Calculated minimum direct gaps of crystals that contain palladium

Below are the minimum direct gaps of 20 crystals that contain palladium. These were computed, not measured. We used HSE06@PBE as run in GPAW. A prior relaxation with r2SCAN supplied the crystal structures. The mean atomic mass in the table followed directly from each formula.

| crystal | structure | minimum direct gap (eV) | mean atomic mass (u) |
|---|---|---|---|
| Li2PdH4 | I4/mmm | 3.3 | 17.8 |
| K2PdH4 | I4/mmm | 4.0 | 26.9 |
| Ca4PdO6 | R-3c | 3.6 | 33.0 |
| Na2PdC2 | P-3m1 | 1.8 | 35.3 |
| K2PdCl4 | P4/mmm | 3.1 | 46.6 |
| Cs2PdF6 | Fm-3m | 4.6 | 54.0 |
| Rb2PdCl6 | Fm-3m | 2.5 | 54.5 |
| PdP2 | C2/c | 1.5 | 56.1 |
| Rb2PdC2 | P-3m1 | 2.5 | 60.3 |
| Cs2PdCl6 | Fm-3m | 2.7 | 65.0 |
| Cs3PdF5 | P4/mbm | 4.5 | 66.7 |
| Ba4PdO6 | R-3c | 2.9 | 68.3 |
| CsRbPdBr5F | Imm2 | 1.8 | 82.6 |
| Rb2PdBr6 | Fm-3m | 1.5 | 84.1 |
| CsRbPdBr5Cl | Imm2 | 1.6 | 84.4 |
| Nb2Pd3Se8 | Pbam | 1.2 | 87.4 |
| Rb2Pd3Se4 | Fddd | 1.8 | 89.6 |
| CsRbPdIBr5 | Imm2 | 1.2 | 94.6 |
| Cs2PdPt2Se4 | Fmmm | 1.7 | 119.8 |
| Cs2PdI6 | I4/mmm | 1.5 | 126.0 |

The mean atomic mass was almost equal for Cs2PdF6 (54.0 u) and Rb2PdCl6 (54.5 u). The minimum direct gap was not: 4.6 eV and 2.5 eV. Mean atomic mass and minimum direct gap tended to move in opposite directions. A higher mean atomic mass usually came with a smaller minimum direct gap. Cs3PdF5 went against this. Its mean atomic mass was higher than that of Na2PdC2 (66.7 u against 35.3 u). Yet its minimum direct gap was larger: 4.5 eV against 1.8 eV. CsRbPdBr5F and PdP2 also broke the trend. The mean atomic mass of CsRbPdBr5F was 82.6 u, and that of PdP2 was 56.1 u. So CsRbPdBr5F had the higher mean atomic mass. Even so, its minimum direct gap of 1.8 eV was larger than the 1.5 eV of PdP2. The mean minimum direct gap was 3.6 eV for the 3 crystals that contain fluorine. It was 2.3 eV for all other crystals.